The table holds the distance to the site's neighbours and change in volume per atom of 7 point defects in crystals that contain zirconium. All values are my own calculations with MACE-MPA-0, run in MACE 0.3.16.

\begin{tabular}{lrrrr}
\hline
crystal & crystal structure & defect & mean distance to neighbours (Å) & change in volume (\%) \\
\hline
Zr3Ti2Si3 & P6\_3/mcm & 12.5\% Hf & 2.77 & 0.830 \\
BaZrO3 & cubic perovskite & 8.33\% N & 2.13 & 0.561 \\
ZrTa3C4 & C2/m & 8.33\% W & 2.25 & -0.364 \\
Zr2HfTiN4 & R3m & 12.5\% Ta & 2.22 & -0.863 \\
ZrN & rock salt & 12.5\% Nb & 2.29 & -1.402 \\
Li2ZrTeO6 & R3 & Se-doped, cell of 40 atoms & 1.85 & -1.788 \\
Zr5Al2C3 & R-3m & 20\% Ta & 2.27 & -4.165 \\
\hline
\end{tabular}

Knowing the distance to the site's neighbours of a crystal in this table tells me little about its change in volume per atom.